# Density of states near the Fermi level and defect formation energy for a set of point defects in crystals that contain carbon

The table below lists the density of states near the Fermi level and defect formation energy of 10 point defects in crystals that contain carbon, calculated with r2SCAN in the unnamed plane-wave code.

| crystal | crystal structure | defect | DOS within 0.4 eV of the Fermi level (states/eV per atom) | defect formation energy (eV) |
|---|---|---|---|---|
| Zr2Hf4C3N3 | Cm | Hf vacancy (next to 3 C and 3 N), cell of 23 atoms | 0.14 | 5.47 |
| ZrTi2C3 | P-3m1 | C vacancy (next to 6 Ti), cell of 23 atoms | 0.23 | 1.21 |
| Ti4C3N | Pm-3m | C interstitial, cell of 33 atoms | 0.25 | 4.11 |
| Hf2TaNbC4 | C2/m | C vacancy (site 4 of 4), cell of 31 atoms | 0.28 | 1.45 |
| ZrTa4C5 | R-3m | Zr-on-Ta antisite (site 2 of 2), cell of 40 atoms | 0.28 | −0.58 |
| TiWSi3C5 | P3m1 | C vacancy (next to 1 Si and 3 Ti), cell of 39 atoms | 0.31 | 1.76 |
| Nb2Si3C5 | P3m1 | C vacancy (site 2 of 5), cell of 39 atoms | 0.34 | 1.95 |
| NbSiC2 | P6_3mc | Si-on-C antisite (next to 1 Nb and 3 Si), cell of 32 atoms | 0.35 | 1.84 |
| TaMoC2 | P-6m2 | H interstitial, cell of 37 atoms | 0.44 | −0.27 |
| TiNbCN | P-6m2 | N vacancy (next to 1 Nb and 4 Ti), cell of 35 atoms | 0.45 | 3.48 |

For these crystals, knowing the density of states near the Fermi level tells you little about the defect formation energy. On average, the defect formation energy is 4.35 eV for the 3 crystals that contain nitrogen. For the remaining crystals it is 1.05 eV.

Each defect is neutral. Atoms added or removed are exchanged with the pure elements, and the energies are given on that basis.